The following table collects calculated band gaps for 6 crystals that contain selenium. We obtain them with rSCAN in VASP 6.6.1. A relaxation with PBE precedes these calculations and supplies the structures. Unlike the other columns, the mean atomic mass comes from the formula alone, not from the calculations.

\begin{tabular}{lrrr}
\hline
crystal & structure & mean atomic mass (u) & band gap (eV) \\
\hline
Sn2Te2SeS & C2/m & 101 & 0.00 \\
NbPtTe2Se2 & P2/m & 117 & 0.00 \\
SiSnSe4 & Cmmm & 77 & 0.00 \\
GaAgSeS & I2\_12\_12\_1 & 72 & 0.94 \\
MgGeSeS & R3m & 52 & 1.14 \\
Zn5Se2S3 & R3m & 58 & 1.92 \\
\hline
\end{tabular}

In most cases, a crystal with a higher mean atomic mass shows a smaller band gap. Compare Zn5Se2S3 with MgGeSeS: the mean atomic mass is 58 u for Zn5Se2S3 and 52 u for MgGeSeS, while the band gap is 1.92 eV and 1.14 eV. So the crystal with the higher mean atomic mass here has the larger band gap. Some of these crystals exist only on paper, and calculations like these cannot show whether all of them can be made.